This table gives 16 sheets that contain tungsten and their mean nearest-neighbour distance and energy above the bulk. All values come from PET-OMAD-S+D3(BJ) calculations run in UPET 0.3.1.

| crystal | form | mean nearest-neighbour distance (Å) | energy above the bulk (J/m²) |
|---|---|---|---|
| WSe2 | 4 layers | 2.511 | 0.959 |
| WMoSe4 | 3 layers | 2.506 | 0.923 |
| WMoTe2S2 | 3 layers | 2.495 | 1.173 |
| WPBr | 3 layers | 2.475 | 1.059 |
| W2TeS3 | single layer | 2.443 | 0.916 |
| WMoSe2S2 | 2 layers | 2.423 | 0.916 |
| W5Se4S6 | single layer | 2.421 | 0.880 |
| W2SeS3 | 2 layers | 2.408 | 0.951 |
| W3SeS5 | single layer | 2.405 | 0.902 |
| WS2 | 2 layers | 2.390 | 0.947 |
| WMoS4 | single layer | 2.386 | 0.894 |
| W2MoS6 | 2 layers | 2.386 | 0.938 |
| WMo2S6 | single layer | 2.385 | 0.894 |
| Cu2WS4 | 3 layers | 2.243 | 0.619 |
| WO2 | 2 layers | 2.030 | 0.654 |
| WMoO4 | single layer | 2.016 | 0.549 |

The energy above the bulk of WMoTe2S2 is 1.173 J/m². This is the highest value in the table. The energy above the bulk of WMoO4 is the lowest, at 0.549 J/m². Most crystals with a larger mean nearest-neighbour distance also show a higher energy above the bulk. Compare W5Se4S6 and W2MoS6. The mean nearest-neighbour distance is 2.421 Å for W5Se4S6 and 2.386 Å for W2MoS6. The energy above the bulk is 0.880 J/m² for W5Se4S6 and 0.938 J/m² for W2MoS6. So W5Se4S6 has the larger mean nearest-neighbour distance but the lower energy above the bulk. A similar mean nearest-neighbour distance does not mean a similar energy above the bulk. WMoSe4 and WMoTe2S2 have a mean nearest-neighbour distance of 2.506 Å and 2.495 Å, but an energy above the bulk of 0.923 J/m² and 1.173 J/m².